# Table of mean nearest-neighbour distance and surface energy for films that contain fluorine

The mean nearest-neighbour distance and surface energy were calculated for 11 films that contain fluorine. The method is SevenNet-l3i5+D3(BJ). The program is SevenNet 0.13.0.

```
crystal         crystal structure    film  mean nearest-neighbour distance (Å)  surface energy (J/m²)
Sr2NF(11-20)                 R-3m   5.7 Å                                2.474                   1.22
NaF(110)                rock salt   6.6 Å                                2.244                   0.87
BaLiTeF(100)               P4/nmm   6.7 Å                                2.597                   0.70
BeF2(10-11)                P6_222   6.6 Å                                1.514                   0.68
YF3(010)                     Pnma  10.4 Å                                2.277                   0.66
MgZnF4(100)                  Cmmm   6.7 Å                                1.978                   0.61
KSrCO3F(11-20)              P-6m2  13.1 Å                                1.832                   0.56
KF(001)                 rock salt  16.3 Å                                2.661                   0.34
Cd3Br4F2(100)              I4/mmm   4.1 Å                                2.407                   0.25
RbSbF6(11-20)                 R-3   3.9 Å                                2.024                   0.20
CsRbClF(110)                 P4mm   9.5 Å                                2.861                   0.18
```

The mean nearest-neighbour distance varies without a clear pattern as the surface energy changes. The largest value of the mean nearest-neighbour distance is 2.861 Å, for CsRbClF(110). The smallest is 1.514 Å, for BeF2(10-11).